Mean nearest-neighbour distance, formation energy, bulk modulus and shear modulus for a set of crystals of space group P31m

For 16 crystals of space group P31m, the mean nearest-neighbour distance, formation energy, bulk modulus and shear modulus were calculated with MACE-MPA-0 using MACE 0.3.16. The results are given below.

```
crystal         mean nearest-neighbour distance (Å)  formation energy (eV/atom)  bulk modulus (GPa)  shear modulus (GPa)
Al2GaIn3Sb6                                    2.73                      -0.132                44.5                20.94
Mg3Hg3SeS5                                     2.52                      -0.772                50.0                14.86
Fe3Co3Ni2Pd                                    2.49                       0.044               166.2                65.72
In6As5N                                        2.48                      -0.166                58.5                23.68
Pt6Si2Ge                                       2.45                      -0.514               180.1                40.36
ZnBe3Cd2Te3Se3                                 2.41                      -0.532                55.4                26.36
Si9Ge2Sn                                       2.41                       0.041                82.1                46.38
Zn2Be3CdTe3Se3                                 2.39                      -0.555                57.8                28.52
Hf3W2MoC3N3                                    2.20                      -0.552               222.5                88.84
Al6As3PN2                                      2.13                      -0.615                95.1                35.18
ZrAlN                                          2.12                      -0.813               155.6                51.04
SiSn5C6                                        2.07                       0.584               141.2                59.85
Nb5SiC6                                        2.04                      -0.213               227.9                65.55
AlGa5N6                                        1.94                      -0.690               158.5               102.52
Si5SnC6                                        1.92                      -0.063               192.5               135.38
Al3B3Sb2PN3                                    1.82                      -0.408                92.2                44.54
```

The highest bulk modulus in the table belongs to Nb5SiC6, at 227.9 GPa. The lowest bulk modulus belongs to Al2GaIn3Sb6, at 44.5 GPa. In most cases, a higher shear modulus goes with a higher bulk modulus. The tendency does not hold for SiSn5C6 and Pt6Si2Ge. The shear modulus of SiSn5C6 is higher, 59.85 GPa against 40.36 GPa, but its bulk modulus, 141.2 GPa, is lower than that of Pt6Si2Ge, 180.1 GPa. Likewise, AlGa5N6 has a higher shear modulus than Nb5SiC6 (102.52 GPa and 65.55 GPa, respectively), while the bulk modulus of AlGa5N6 (158.5 GPa) is lower than that of Nb5SiC6 (227.9 GPa). For the 4 crystals that contain carbon, the mean bulk modulus is 196.0 GPa. For the remaining crystals it is 99.7 GPa.